Table of minimum optical phonon frequency, mean nearest-neighbour distance and maximum zone-centre phonon frequency without LO shift for crystals of three elements

Here are 12 crystals of three elements with their minimum optical phonon frequency, mean nearest-neighbour distance and maximum zone-centre phonon frequency without LO shift. The values were calculated with PBEsol, using the unnamed code.

```
crystal   structure  min. optical phonon at Γ (cm⁻¹)  mean nearest-neighbour distance (Å)  max. phonon at Γ, no LO shift (cm⁻¹)
In4CuAg        I422                               63                                2.812                                 191.5
GaIn4Sb5        R3m                               25                                2.769                                 203.4
TaW3Mo         Fmm2                               75                                2.721                                 236.9
Ta2Al5Ru     P4/mmm                               84                                2.707                                 350.6
Al5GaSb6       P3m1                               31                                2.661                                 326.2
Zn3CdTe4       Pmm2                               38                                2.650                                 186.3
GeSnS4      P-42_1m                             -130                                2.388                                 370.2
KTaO3          Cmmm                               48                                2.129                                 806.0
Ti4CN3       I4/mmm                              202                                2.098                                 652.6
LiNbF3     P6_3/mmc                             -138                                1.871                                 555.2
TaVO5           P-1                               73                                1.794                                 938.2
Sc2Si2O7       C2/m                              136                                1.713                                1129.3
```

The mean nearest-neighbour distance and the maximum zone-centre phonon frequency without LO shift mostly move in opposite directions here, with a larger mean nearest-neighbour distance usually meaning a lower maximum zone-centre phonon frequency without LO shift. An example that does not fit is TaW3Mo, whose mean nearest-neighbour distance of 2.721 Å is larger than the 2.650 Å of Zn3CdTe4, while its maximum zone-centre phonon frequency without LO shift, at 236.9 cm⁻¹, is higher than the 186.3 cm⁻¹ of Zn3CdTe4. In4CuAg has the largest mean nearest-neighbour distance in the table, at 2.812 Å. The smallest mean nearest-neighbour distance belongs to Sc2Si2O7, at 1.713 Å.

In the phonon table, a negative frequency is how an imaginary frequency is listed. An imaginary frequency means that the structure is not stable in this form.